**Table of minimum direct gaps for crystals that contain silicon**

The table below lists the minimum direct gaps of 12 crystals that contain silicon, calculated with vdW-DF-C09 in SIESTA 5.4.2. Prior to these calculations, the geometries were relaxed using another method, PBEsol. No calculation is needed for the mean atomic mass, which is fixed by the formula of each crystal.

\begin{tabular}{lrr}
\hline
crystal & minimum direct gap (eV) & mean atomic mass (u) \\
\hline
Si3N4 (P6\_3/m) & 4.4 & 20 \\
SiC (P6\_3mc) & 3.1 & 20 \\
Si5GeN8 (I-4) & 3.8 & 23 \\
Si4SnC5 (P3m1) & 2.4 & 29 \\
HfSi5N8 (I-4) & 3.4 & 31 \\
Zr3Si3N8 (R3) & 2.4 & 34 \\
SiGe2SnO8 (P-1) & 1.6 & 35 \\
SnSiO4 (C2) & 3.0 & 35 \\
Si3Ge (P-3m1) & 0.7 & 39 \\
Si2Ge3 (R3m) & 0.6 & 55 \\
RuSi (P2\_13) & 0.3 & 65 \\
Ru4Si3Ge (R3) & 0.3 & 70 \\
\hline
\end{tabular}

Mean atomic mass and minimum direct gap run roughly against each other: the crystals with a higher mean atomic mass mostly have a smaller minimum direct gap. A counterexample is given by Si5GeN8 and SiC. Although Si5GeN8 has the higher mean atomic mass (23 u against 20 u), a larger minimum direct gap is obtained for it (3.8 eV against 3.1 eV). The mean minimum direct gap is 3.5 eV for the 4 crystals that contain nitrogen and 1.5 eV for all others in the table.